## Antimony-doped crystals that contain silicon: substitution energy, distance to the site's neighbours and change in volume per atom

The calculations cover 9 antimony-doped crystals that contain silicon. They were run with MACE-MPA-0 in MACE 0.3.16. The table collects the resulting substitution energy, distance to the site's neighbours and change in volume per atom.

```
crystal,crystal structure,defect,substitution energy (eV),mean distance to neighbours (Å),change in volume (%)
Si5Ge6Sn,C2,"Sb-doped, cell of 48 atoms",-0.1,2.6379,-0.2
Si9Sn,R3m,"Sb-doped, cell of 40 atoms",0.2,2.6039,-0.2
Si14GeSn,P-42m,"Sb-doped, cell of 32 atoms",0.4,2.6122,1.6
TiTaSi2,Immm,"Sb-doped, +1% biaxial strain in the (010) plane, cell of 32 atoms",0.9,2.9733,3.5
Ti3Co3SiGe2,P-6,"Sb-doped, cell of 27 atoms",0.9,2.6736,2.0
Ru4Si3Ge,R3,"Sb-doped, cell of 32 atoms",1.7,2.8201,1.9
Ga2CuSiN4,P-6m2,"Sb-doped, cell of 32 atoms",3.4,2.0913,3.8
Si2N2O,Cmc2_1,"Sb-doped, cell of 30 atoms",5.8,2.0466,3.5
SiO2,P4_12_12,"Sb-doped, cell of 24 atoms",5.9,1.9973,4.2
```

Of all crystals in the table, Sb-doped SiO2 has the highest substitution energy, at 5.9 eV. The lowest substitution energy belongs to Sb-doped Si5Ge6Sn, at -0.1 eV. Crystals with a higher substitution energy mostly have a larger change in volume per atom as well. This is a tendency, not a strict rule.

Sb-doped Ru4Si3Ge and Sb-doped TiTaSi2 do not fit the tendency. Sb-doped Ru4Si3Ge has a higher substitution energy (1.7 eV, against 0.9 eV for Sb-doped TiTaSi2). Its change in volume per atom is smaller all the same (1.9 %, against 3.5 %). Among the crystals that contain tin, 3 in all, the mean substitution energy is 0.2 eV. Among the remaining ones it is 3.1 eV. Each defect is neutral. The reference for its energy is exchange of atoms with the pure elements.